This table holds calculated mean nearest-neighbour distance and surface energy for 17 films that contain aluminium. The method is PET-MAD-S 1.6+D3(BJ), and the program is UPET.

```
crystal           crystal structure    film  mean nearest-neighbour distance (Å)  surface energy (J/m²)
Sc3AlInN5(010)                   Cm   6.7 Å                               2.1276                   1.55
Al3GaSb4(11-20)                 R3m   8.8 Å                               2.6444                   0.76
AlGa5P6(010)                     Cm  11.5 Å                               2.3283                   1.03
AlAgTe2(110)                  I-42d  11.0 Å                               2.6240                   0.46
Sc4AlInN6(010)                 Cmmm  13.4 Å                               2.1305                   1.49
GaAlP2(11-20)                  P3m1   5.8 Å                               2.3197                   1.07
AlBN2(11-20)                    R3m   8.5 Å                               1.5925                   1.53
Al3GaAsP3(11-20)                R3m   5.8 Å                               2.3398                   1.12
Al5As3P2(100)                 I-4m2   7.9 Å                               2.3781                   1.04
GaAl3N4(11-20)                 P3m1   4.7 Å                               1.8243                   2.64
Al4N3F3(100)                     C2  16.2 Å                               1.8386                   2.17
Al3Ga2As5(11-20)                R3m   8.1 Å                               2.4261                   0.93
AlGa2Sb2As(100)                Imm2   6.4 Å                               2.5422                   0.79
Al2GaP3(11-20)                 P3m1   5.8 Å                               2.3243                   1.17
AlAs(110)               zinc blende   8.1 Å                               2.4241                   0.99
Al2SbAs(11-20)                  R3m   6.2 Å                               2.4855                   0.83
Al2GaAs2P(010)                   Cm  10.0 Å                               2.3729                   1.00
```

Crystals with a larger mean nearest-neighbour distance mostly have a lower surface energy. Al4N3F3(100) and AlBN2(11-20) go against this. Al4N3F3(100) has the larger mean nearest-neighbour distance, 1.8386 Å to 1.5925 Å, while its surface energy of 2.17 J/m² is higher than the 1.53 J/m² of AlBN2(11-20). The mean nearest-neighbour distance ranges from 1.5925 Å for AlBN2(11-20) up to 2.6444 Å for Al3GaSb4(11-20).